Below are 8 crystals that contain antimony. The Young's modulus, band gap and elastic constant C13 in the table come from PBE+D3 calculations run in CP2K.

| crystal | Young's modulus (GPa) | band gap (eV) | C13 (GPa) |
|---|---|---|---|
| BiSb3S6 (R3m) | 55 | 0.3 | 17 |
| GaIn2Sb3 (P3m1) | 57 | 0.0 | 24 |
| InAlSb2 (R3m) | 62 | 0.3 | 24 |
| Al2SbAs (P3m1) | 85 | 0.3 | 27 |
| GaBSbAs (R3m) | 137 | 0.7 | 28 |
| Al3SbAsP (P3m1) | 96 | 0.6 | 33 |
| Al3Sb2As (I-4m2) | 84 | 1.0 | 42 |
| AuSbSeS (R3m) | 16 | 0.5 | 53 |

There is a tendency for the band gap to be larger where the elastic constant C13 is higher. AuSbSeS has a higher elastic constant C13 than GaBSbAs (53 GPa vs. 28 GPa), yet the band gap of AuSbSeS is smaller: 0.5 eV vs. 0.7 eV.

For the 4 crystals that contain arsenic, the mean band gap comes to 0.7 eV, compared with 0.3 eV for all other entries. The extremes of the band gap are Al3Sb2As at 1.0 eV and GaIn2Sb3 at 0.0 eV. Measured band gaps are usually larger than those calculated with PBE+D3.